### Crystals that contain manganese, with calculated mean nearest-neighbour distance and net spin moment per atom

VASP 6.6.1 was used to calculate the mean nearest-neighbour distance and net spin moment per atom of 12 crystals that contain manganese with PBE, and the results were entered in the table.

| crystal | structure | mean nearest-neighbour distance (Å) | net moment per atom (μB) |
|---|---|---|---|
| Mn3Au3O8 | R32 | 1.9552 | 0.776 |
| MnNi4Ag3 | I4/mmm | 2.6628 | 0.655 |
| HfMnO3 | R3c | 2.0636 | 0.000 |
| YScMn2O6 | P-3m1 | 1.9832 | 0.799 |
| MnO2 | I4_1/amd | 1.8925 | 1.000 |
| MnCoSi | Pnma | 2.3422 | 1.157 |
| MnFePd2 | Pmmm | 2.6941 | 1.905 |
| MnCdO3 | I4/mcm | 1.9928 | 0.000 |
| La2MnCoSn2 | P-4m2 | 2.8640 | 0.773 |
| Mn2TeS | R-3m | 2.6109 | 2.111 |
| Ba2Mn2BiSb3 | Immm | 3.0767 | 0.000 |
| MgMn6Al3As3 | P-6m2 | 2.5668 | 0.961 |

For MnNi4Ag3 the mean nearest-neighbour distance came to 2.6628 Å and for MnFePd2 to 2.6941 Å, almost the same, yet the net spin moment per atom was 0.655 μB for MnNi4Ag3 and 1.905 μB for MnFePd2. Sorting the crystals by mean nearest-neighbour distance left their values of net spin moment per atom without any clear pattern.